Crystals that contain sodium: formation energy and band gap

For 12 crystals that contain sodium I give here the formation energy and band gap. The values come from my own calculations with PBEsol, run in Quantum ESPRESSO 7.5. The column of mean atomic mass needs no calculation, since the formula fixes it.

| crystal | formation energy (eV/atom) | mean atomic mass (u) | band gap (eV) |
|---|---|---|---|
| Na2PtH6 (Fm-3m) | -0.4117 | 27.5 | 3.356 |
| Ba2NaCa4LiN2 (Amm2) | -0.4295 | 49.3 | 0.000 |
| Na3LiTe2 (Pn-3m) | -0.8903 | 55.2 | 2.177 |
| NaHO (R3m) | -1.3133 | 13.3 | 3.346 |
| NaW2O4 (spinel) | -1.4337 | 65.0 | 0.000 |
| NaNbSnBiO6 (F-43m) | -1.6211 | 54.0 | 0.000 |
| Na2AlH4ClO4 (P4/nmm) | -1.7259 | 14.7 | 4.466 |
| CsNa3F4 (Pm-3m) | -2.4663 | 34.7 | 3.598 |
| Na2HfMoO6 (R3) | -2.4938 | 41.6 | 1.844 |
| NaLiNb2O6 (R3m) | -2.5598 | 31.2 | 2.528 |
| Na2TaNbO6 (Fm-3m) | -2.6244 | 41.6 | 1.925 |
| Na2TaNbO6 (R-3) | -2.6398 | 41.6 | 2.325 |

Knowing the mean atomic mass of a crystal in this table tells little about its formation energy. The 8 crystals that contain oxygen have a mean formation energy of -2.0515 eV/atom. The others average -1.0494 eV/atom. The formation energy ranges from -2.6398 eV/atom for Na2TaNbO6 (R-3) to -0.4117 eV/atom for Na2PtH6.